Each row of the table is one of 9 films that contain silver. The columns hold minimum direct gap, electron affinity and mean nearest-neighbour distance. These were obtained from calculations with PBE in VASP 6.6.1.

\begin{tabular}{lrrrrr}
\hline
crystal & crystal structure & film & minimum direct gap (eV) & electron affinity (eV) & mean nearest-neighbour distance (Å) \\
\hline
NaAgSe(110) & – & 10 Å, Ag at the surface & 0.6 & 5.0 & 2.780 \\
AgBiS2(11-20) & R-3m & 4.0 Å & 1.5 & 3.4 & 2.441 \\
Ba2AgSb(110) & Heusler & 8.9 Å & 0.2 & 2.8 & 3.553 \\
Ag2Se(001) & P2\_12\_12\_1 & 7.7 Å & 0.6 & 4.6 & 2.564 \\
Ag3BrCl2(100) & Immm & 6.0 Å & 0.8 & 4.8 & 2.745 \\
CuAgCl2(11-20) & P3m1 & 3.9 Å & 1.4 & 3.7 & 2.279 \\
Ag2Te(010) & P2\_1/c & 9.1 Å & 0.6 & 4.1 & 2.785 \\
TlAgSe(010) & Pnma & 7.0 Å & 1.1 & 3.6 & 2.729 \\
Cu6Ag2SeO3(0001) & – & 12 Å, Se at the surface & 1.0 & 4.0 & 1.973 \\
\hline
\end{tabular}

The mean nearest-neighbour distance and the minimum direct gap mostly move in opposite directions. Where the mean nearest-neighbour distance is larger, the minimum direct gap is usually smaller. The tendency does not hold for every pair. For AgBiS2(11-20), the mean nearest-neighbour distance is larger than for Cu6Ag2SeO3(0001) (2.441 Å and 1.973 Å), but the minimum direct gap is larger (1.5 eV and 1.0 eV). The mean nearest-neighbour distance is largest for Ba2AgSb(110) (3.553 Å) and smallest for Cu6Ag2SeO3(0001) (1.973 Å).